A table of crystals of space group P3m1 that contain phosphorus and their mean nearest-neighbour distances

Below are calculated mean nearest-neighbour distances for 11 crystals of space group P3m1 that contain phosphorus. The calculations used PBEsol+D3(BJ) and ran in GPAW 26.7.0. The mean atomic mass is not a calculated result. It follows directly from each formula.

| crystal | mean atomic mass (u) | mean nearest-neighbour distance (Å) |
|---|---|---|
| Al3AsP2 | 36.30 | 2.3657 |
| Al4Ga2As5P | 54.41 | 2.4153 |
| Ga3AsP2 | 57.67 | 2.3678 |
| B3SbAsP | 43.35 | 2.0265 |
| Al2GaP3 | 36.10 | 2.3513 |
| Al2BP3 | 26.28 | 2.1553 |
| ZnGeAsP | 60.98 | 2.3313 |
| B3AsP2 | 28.22 | 1.9558 |
| In3AsP2 | 80.22 | 2.5316 |
| In2BAsP2 | 62.89 | 2.2663 |
| AlIn2Sb2P | 88.52 | 2.5611 |

Crystals with a larger mean nearest-neighbour distance mostly have a higher mean atomic mass as well. The rule is not strict, though. Not every crystal fits. Al3AsP2 has a larger mean nearest-neighbour distance than In2BAsP2, 2.3657 Å against 2.2663 Å. Yet its mean atomic mass is lower, 36.30 u against 62.89 u.